The following values of density of states near the Fermi level and maximum shift of a host atom for 10 point defects in crystals that contain silicon are calculated, not measured. The calculations used PBE as implemented in VASP.

| crystal | crystal structure | defect | DOS within 0.4 eV of the Fermi level (states/eV per atom) | max. shift of a host atom (Å) |
|---|---|---|---|---|
| CoNi3Si8 | Pm-3m | Co interstitial, cell of 25 atoms | 0.23 | 2.71 |
| TiSi | Pnma | Ti vacancy, cell of 31 atoms | 0.50 | 0.13 |
| NbWMoSi6 | Imm2 | N interstitial, cell of 28 atoms | 0.22 | 0.24 |
| LiYAlSi2 | Imm2 | Li vacancy, cell of 34 atoms | 0.48 | 0.08 |
| Ti3NbSi4 | Pmmm | Nb vacancy, cell of 31 atoms | 0.65 | 0.13 |
| Ti3TaSi2Ge2 | Pmmm | Ta vacancy, cell of 31 atoms | 0.65 | 0.14 |
| Ta2Si | I4/mcm | Ta vacancy, cell of 23 atoms | 0.59 | 0.18 |
| TaWSi2C4 | P3m1 | C vacancy (next to 3 Ta and 1 W), cell of 31 atoms | 0.32 | 0.29 |
| Ti3IrSi4 | Pmc2_1 | Ti vacancy (site 3 of 3), cell of 31 atoms | 0.57 | 0.19 |
| Si4GeSn2C5 | Pm | Sn vacancy (site 2 of 2), cell of 23 atoms | 0.16 | 0.83 |

The 4 crystals that contain titanium have a mean density of states near the Fermi level of 0.59 states/eV per atom. For the remainder the mean is 0.33 states/eV per atom. On the whole, the maximum shift of a host atom tends to be smaller where the density of states near the Fermi level is higher. Compare the Ta vacancy in Ti3TaSi2Ge2 and the Li vacancy in LiYAlSi2: the density of states near the Fermi level is higher for the Ta vacancy in Ti3TaSi2Ge2 (0.65 states/eV per atom as opposed to 0.48 states/eV per atom), yet the maximum shift of a host atom of the Ta vacancy in Ti3TaSi2Ge2 is larger, at 0.14 Å against 0.08 Å. Another exception is the Ta vacancy in Ta2Si, whose density of states near the Fermi level of 0.59 states/eV per atom is higher than the 0.50 states/eV per atom of the Ti vacancy in TiSi, while its maximum shift of a host atom of 0.18 Å is nonetheless larger than that of the Ti vacancy in TiSi, which is 0.13 Å.